## On the volume per atom and bulk modulus of crystals of three elements

The table below lists the volume per atom and bulk modulus of 7 crystals of three elements. All values were calculated with MACE-MPA-0 using MACE.

| crystal | volume per atom (Å³) | bulk modulus (GPa) |
|---|---|---|
| Co2PdPt (C2/m) | 13.6 | 193.99 |
| RbVF3 (cubic perovskite) | 15.6 | 66.34 |
| NaInO (P4/mmm) | 16.7 | 61.41 |
| Ce2CuS4 (I4/mmm) | 20.8 | 71.14 |
| Si5Ge2Sn (Pm) | 22.7 | 75.17 |
| ZnHgSe2 (Cm) | 27.1 | 46.80 |
| KLaSb (Imm2) | 35.5 | 32.46 |

Among the crystals listed, KLaSb has the largest volume per atom, at 35.5 Å³, whereas the smallest volume per atom, 13.6 Å³, belongs to Co2PdPt. Crystals with a higher bulk modulus tend to have a smaller volume per atom. The tendency does not hold for Si5Ge2Sn and RbVF3. Here Si5Ge2Sn has the higher bulk modulus (75.17 GPa, against 66.34 GPa for RbVF3), but its volume per atom, 22.7 Å³, is larger than the 15.6 Å³ found for RbVF3.